Calculated gap between filled and empty levels, distance to the site's neighbours and change in volume per atom for point defects in crystals that contain oxygen

The table lists gap between filled and empty levels, distance to the site's neighbours and change in volume per atom for 6 point defects in crystals that contain oxygen, calculated with PBEsol in the unnamed plane-wave code.

| crystal | crystal structure | defect | gap between filled and empty levels (eV) | mean distance to neighbours (Å) | change in volume (%) |
|---|---|---|---|---|---|
| CaO | rock salt | H-doped, cell of 54 atoms | 0.000 | 2.4815 | 0.205 |
| In2O3 | Ia-3 | Sn-doped, cell of 40 atoms | 0.000 | 2.1042 | 0.585 |
| YAlO3 | R32 | 16.7% N | 0.256 | 2.0943 | 2.074 |
| SiO2 | P3_221 | Pd-doped, cell of 54 atoms | 0.668 | 1.9040 | 1.634 |
| TaNO | P2_1/c | 12.5% P | 1.225 | 2.3475 | 5.099 |
| BaGeB2O6 | R-3 | 25% Al | 3.291 | 1.7772 | 4.209 |

In most cases, the gap between filled and empty levels increases as the change in volume per atom does. Against this tendency, YAlO3 with 16.7% N has a larger change in volume per atom than Pd-doped SiO2 (2.074 % against 1.634 %) and still a smaller gap between filled and empty levels (0.256 eV against 0.668 eV).